We calculated the change in volume per atom and distance to the site's neighbours of 13 point defects in crystals that contain indium with PBEsol in Quantum ESPRESSO 7.5 and give the results in the table.

```
crystal     crystal structure                                                                defect  change in volume (%)  mean distance to neighbours (Å)
In2TeSe                  R-3m                                                               14.3% P                 -1.42                            2.779
In5As3P2                  R3m                                            Se-doped, cell of 30 atoms                  1.56                            2.746
In5SbAs4                I-4m2                                                                10% Sn                  1.45                            2.673
Al2In3P5                  R3m                                            Sn-doped, cell of 30 atoms                  1.67                            2.627
ZnIn2Se4                  I-4  Ga-doped, +0.75% biaxial strain in the (001) plane, cell of 35 atoms                  0.77                            2.459
ScInO3               P6_3/mmc                                            Cd-doped, cell of 30 atoms                  0.66                            2.303
In2O3                    R-3c                                                                25% Cd                  1.88                            2.270
AlGa2In2P5                R3m                                            Ru-doped, cell of 30 atoms                 -0.69                            2.263
InN               zinc blende                                            Cd-doped, cell of 32 atoms                  0.21                            2.230
In2TeC                    R3m                                                                25% Zn                 -6.61                            2.201
Y2ScInN4                  R3m                                            Ti-doped, cell of 32 atoms                 -1.80                            2.189
InCuO2                   R-3m                                            Cl-doped, cell of 28 atoms                  4.66                            2.024
LiInO2               I4_1/amd                                                              12.5% Ti                  0.32                            2.009
```

The largest change in volume per atom in the set belongs to Cl-doped InCuO2 at 4.66 %, the smallest to In2TeC with 25% Zn at -6.61 %. The distances to the site's neighbours do not follow the changes in volume per atom in any clear way in these data. Averaged over the 4 crystals that contain oxygen, the change in volume per atom is 1.88 %. Over the rest it is -0.54 %.